### Crystals of space group P4/mmm that contain sulfur: mean nearest-neighbour distance and formation energy

For 16 crystals of space group P4/mmm that contain sulfur, the mean nearest-neighbour distance and formation energy were calculated with PBE, using VASP. The results are given in the following table. The mean atomic mass given in the table was not a result of the calculations but followed directly from the chemical formula.

| crystal | mean nearest-neighbour distance (Å) | mean atomic mass (u) | formation energy (eV/atom) |
|---|---|---|---|
| BaTi2SnS6 | 2.5793 | 54.41 | -1.1324 |
| CdGe3Te2S2 | 2.8501 | 81.20 | -0.0958 |
| Ga2TeS | 2.9390 | 74.78 | -0.0131 |
| SrTi2SnS6 | 2.5753 | 49.44 | -1.0808 |
| MgSn3Pb2S6 | 2.7638 | 82.27 | -0.5845 |
| Ge2TeS | 2.8827 | 76.23 | -0.0399 |
| LaTiSO2 | 2.2454 | 50.17 | -2.5336 |
| TlBiSeS | 2.9647 | 131.10 | -0.2337 |
| SnPb3TeS3 | 3.0103 | 120.51 | -0.4358 |
| Cu4As2S | 2.4612 | 62.30 | 0.2246 |
| VCuSO2 | 2.0990 | 35.71 | -1.1944 |
| SnPb3Te3S | 3.1031 | 144.40 | -0.3511 |
| MgSnSeS | 2.8176 | 63.51 | -0.7504 |
| CaTi2SnS6 | 2.5649 | 44.69 | -1.0025 |
| SnPb3S4 | 2.9622 | 108.57 | -0.5025 |
| SrFeS2N | 2.2954 | 44.32 | -0.5237 |

In most cases, a higher mean atomic mass was accompanied by a larger mean nearest-neighbour distance. An exception to this tendency was MgSn3Pb2S6: its mean atomic mass was higher than that of Ga2TeS (82.27 u against 74.78 u), yet its mean nearest-neighbour distance was smaller (2.7638 Å against 2.9390 Å).

Another exception involved LaTiSO2 and CaTi2SnS6. Although LaTiSO2 had the higher mean atomic mass, at 50.17 u against 44.69 u for CaTi2SnS6, its mean nearest-neighbour distance of 2.2454 Å was smaller than the 2.5649 Å found for CaTi2SnS6. The series CaTi2SnS6 2.5649 Å, SrTi2SnS6 2.5753 Å, BaTi2SnS6 2.5793 Å showed a mean nearest-neighbour distance that rose with each step down the group. The largest mean nearest-neighbour distance in the table was found for SnPb3Te3S (3.1031 Å), the smallest for VCuSO2 (2.0990 Å). Calculations of this kind did not establish whether all of these crystals could be made, and some of them existed only on paper.